### The minimum direct gaps of crystals of space group P-4m2

The table lists the minimum direct gaps of 8 crystals of space group P-4m2, calculated with LDA in CP2K 2026.2. Before the calculations, each crystal structure was relaxed with r2SCAN. Unlike the other columns, the mean atomic mass comes directly from the formula, not from the calculations.

```
crystal     mean atomic mass (u)  minimum direct gap (eV)
Cd6Te5S                      112                     0.41
GaIn5P6                       69                     0.42
ZnCdSe2                       84                     0.52
GaInP2                        62                     0.67
Zn6Te5S                       89                     1.01
Al2Ga2As3P                    56                     1.07
GeSiC2                        31                     1.53
GaAlN2                        31                     2.89
```

A higher mean atomic mass mostly goes with a smaller minimum direct gap. Compared with GaIn5P6, Zn6Te5S has a higher mean atomic mass, 89 u against 69 u, and nevertheless a larger minimum direct gap, 1.01 eV against 0.42 eV. At the extremes of minimum direct gap lie GaAlN2, with 2.89 eV, and Cd6Te5S, with 0.41 eV.